**Computed band gap, mean nearest-neighbour distance and longitudinal speed of sound for a set of crystals that contain lead**

Using SIESTA 5.4.2 with LDA, we calculated the band gap, mean nearest-neighbour distance and longitudinal speed of sound of 14 crystals that contain lead. The table summarizes the values.

| crystal | structure | band gap (eV) | mean nearest-neighbour distance (Å) | longitudinal speed of sound (km/s) |
|---|---|---|---|---|
| SrMo2PbO8 | I-4 | 2.6 | 1.906 | 4.60 |
| GaPb2SbO6 | P4/mmm | 0.4 | 2.105 | 5.71 |
| SrNb2PbO6 | Fm-3m | 0.0 | 2.166 | 6.36 |
| NbPbO3 | cubic perovskite | 0.0 | 2.175 | 5.52 |
| ZrPbN2 | R-3m | 0.2 | 2.340 | 5.77 |
| Si7Pb | I-42m | 0.0 | 2.381 | 6.22 |
| PbO | rock salt | 0.0 | 2.575 | 3.96 |
| SrPb3S4 | Pm-3m | 0.3 | 2.945 | 4.04 |
| Au2Pb | cubic Laves | 0.0 | 2.949 | 3.24 |
| CaPbSe2 | R-3m | 1.4 | 2.952 | 4.01 |
| Sr3PbS4 | Pm-3m | 1.3 | 2.956 | 4.73 |
| SrPbSe2 | R-3m | 1.4 | 3.059 | 3.78 |
| Pb2TeSe | P4/mmm | 0.0 | 3.127 | 3.34 |
| Pb4Te3Se | Pm-3m | 0.0 | 3.166 | 3.29 |

The highest longitudinal speed of sound in the table belongs to SrNb2PbO6 (6.36 km/s), and the lowest belongs to Au2Pb (3.24 km/s). The mean nearest-neighbour distance and the longitudinal speed of sound mostly move in opposite directions. A crystal with a larger mean nearest-neighbour distance usually has a lower longitudinal speed of sound. Comparing Si7Pb with SrMo2PbO8 shows an exception. The mean nearest-neighbour distance of Si7Pb is larger (2.381 Å against 1.906 Å), while its longitudinal speed of sound is higher (6.22 km/s against 4.60 km/s). The same departure from the tendency is seen for Sr3PbS4 relative to PbO. Sr3PbS4 has a larger mean nearest-neighbour distance, 2.956 Å as opposed to 2.575 Å. Its longitudinal speed of sound is nevertheless higher, at 4.73 km/s compared with 3.96 km/s for PbO. Au2Pb and Sr3PbS4 have nearly the same mean nearest-neighbour distance (2.949 Å and 2.956 Å), yet their values of longitudinal speed of sound differ clearly: 3.24 km/s and 4.73 km/s. Averaged over the 4 crystals that contain selenium, the longitudinal speed of sound is 3.60 km/s, compared with 5.01 km/s for the rest.

The calculations do not establish that every crystal here can be made, and a few exist only on paper.